Table of calculated effective electron mass and mean nearest-neighbour distance for crystals that contain potassium

The table below lists the effective electron mass and mean nearest-neighbour distance of 10 crystals that contain potassium, calculated at the revTPSS level with VASP 6.6.1.

| crystal | structure | electron mass (mₑ) | mean nearest-neighbour distance (Å) |
|---|---|---|---|
| K3NbO8 | I-42m | 2.71 | 1.8619 |
| K2CdSe2O6 | R-3m | 0.65 | 1.9813 |
| KScZr2O6 | Amm2 | 1.52 | 2.1075 |
| KScSn2O6 | Amm2 | 0.22 | 2.1171 |
| KNaNbBiO6 | F-43m | 0.25 | 2.1917 |
| K2NbBiO6 | Fm-3m | 0.24 | 2.2016 |
| KLuS2 | R-3m | 0.46 | 2.7539 |
| KMgP | P4/nmm | 0.21 | 2.8959 |
| KMgAs | P4/nmm | 0.16 | 2.9725 |
| KMgBi | P4/nmm | 0.07 | 3.2292 |

A smaller effective electron mass is mostly found in crystals whose mean nearest-neighbour distance is larger. This trend does not hold for every pair, however. Of KLuS2 and KScSn2O6, KLuS2 has the larger mean nearest-neighbour distance (2.7539 Å against 2.1171 Å), yet its effective electron mass (0.46 mₑ) is larger than that of KScSn2O6 (0.22 mₑ).